# Distance to the site's neighbours and change in volume per atom of point defects in crystals that contain carbon

UPET was used to calculate distance to the site's neighbours and change in volume per atom at the PET-OMat-S level for 11 point defects in crystals that contain carbon, and the table reports the values obtained.

```
crystal,crystal structure,defect,mean distance to neighbours (Å),change in volume (%)
TiTa2NbC4,R3m,"Hf-doped, cell of 32 atoms",2.259,1.294
Ti2GaC,P6_3/mmc,25% B,2.172,1.677
Ge5C3,Cm,11.1% As,2.047,6.160
Ti2CN,R-3m,"Mn-doped, cell of 28 atoms",2.112,-1.145
LuNi2B2C,I4/mmm,10% Fe,2.015,0.034
Hf2MoSiC4,P3m1,"Ta-doped, cell of 32 atoms",2.070,-0.774
Nb2AlC,P6_3/mmc,12.5% Cd,3.047,1.123
Hf5C2N3,C2/m,10% W,2.288,-1.535
TaNbSi3C5,P3m1,6.67% N,1.952,-0.771
TaNbC2,R-3m,"Zr-doped, cell of 28 atoms",2.293,0.896
Si3GeSnC3,Cm,16.7% P,1.874,-0.005
```

The largest distance to the site's neighbours in the table belongs to Nb2AlC with 12.5% Cd (3.047 Å), the smallest to Si3GeSnC3 with 16.7% P (1.874 Å). In this set of crystals, distance to the site's neighbours shows no clear dependence on change in volume per atom.